## Calculated elastic constant C13, elastic constant C33 and volume per atom across crystals that contain cadmium

Covered here: 13 crystals that contain cadmium, each with its elastic constant C13, elastic constant C33 and volume per atom as calculated by PET-OMat-S in UPET 0.3.1.

| crystal | structure | C13 (GPa) | C33 (GPa) | volume per atom (Å³) |
|---|---|---|---|---|
| ZnCdO2 | R3m | 77 | 194 | 14.60 |
| MnBe3CdAu3 | R3 | 75 | 197 | 14.48 |
| Cd2GePbO6 | R3 | 71 | 168 | 12.69 |
| CdMoSnO6 | P312 | 59 | 108 | 13.31 |
| CdS | wurtzite | 37 | 86 | 26.17 |
| CdSnAs2 | I-42d | 35 | 58 | 29.60 |
| Cd6SnSe7 | I4/mmm | 35 | 99 | 24.28 |
| CdHgS2 | R3m | 34 | 85 | 26.55 |
| Cd5HgSe4S2 | P3m1 | 33 | 76 | 28.78 |
| CdSe | wurtzite | 30 | 75 | 29.90 |
| MgCd2Te3 | I-4m2 | 29 | 44 | 35.72 |
| ZnCd7Te4S4 | R3m | 29 | 77 | 30.23 |
| Cd3HgTe2Se2 | P3m1 | 25 | 64 | 33.18 |

Values of volume per atom range from 12.69 Å³ for Cd2GePbO6 up to 35.72 Å³ for MgCd2Te3. As a rule, though not always, the entries with a larger volume per atom show a lower elastic constant C13. For ZnCdO2 (volume per atom 14.60 Å³, elastic constant C13 77 GPa) and Cd2GePbO6 (volume per atom 12.69 Å³, elastic constant C13 71 GPa), the tendency fails: the larger volume per atom belongs to ZnCdO2, yet its elastic constant C13 is higher. Of the entries, 3 contain oxygen. Their mean volume per atom is 13.53 Å³, against 27.89 Å³ for the remainder.